Results for point defects in crystals that contain iodine: maximum atomic spin moment and substitution energy

The table lists the maximum atomic spin moment and substitution energy of 10 point defects in crystals that contain iodine, calculated with PBE+D3(BJ) in GPAW.

| crystal | crystal structure | defect | max. spin moment of an atom (μB) | substitution energy (eV) |
|---|---|---|---|---|
| Sb2SeSI2 | P2_1/m | Ti-doped, cell of 24 atoms | 0.651 | -1.24 |
| MgCdI2Br2 | Pmm2 | Te-doped, cell of 24 atoms | 0.354 | 1.96 |
| CdHgI2Br2 | P-4m2 | Te-doped, cell of 24 atoms | 0.348 | 1.96 |
| CdHgI4 | P-4m2 | Te-doped, cell of 24 atoms | 0.324 | 1.93 |
| BeI2 | Ibam | Cu-doped, cell of 30 atoms | 0.295 | 1.81 |
| SbSI | Pnma | Te-doped, cell of 24 atoms | 0.275 | 1.79 |
| CdI2 | P6_3mc | Te-doped, cell of 24 atoms | 0.243 | 2.05 |
| BiSI | Pnma | P-doped, cell of 24 atoms | 0.213 | 2.19 |
| BiIO | P4/nmm | Sn-doped, cell of 24 atoms | 0.206 | 0.57 |
| SbSeI | Pnma | S-doped, cell of 24 atoms | 0.133 | -0.19 |

The maximum atomic spin moment ranges from 0.133 μB for S-doped SbSeI to 0.651 μB for Ti-doped Sb2SeSI2. Across the table, the substitution energy says little about the maximum atomic spin moment. The energies describe neutral defects, with atoms exchanged with the pure elements.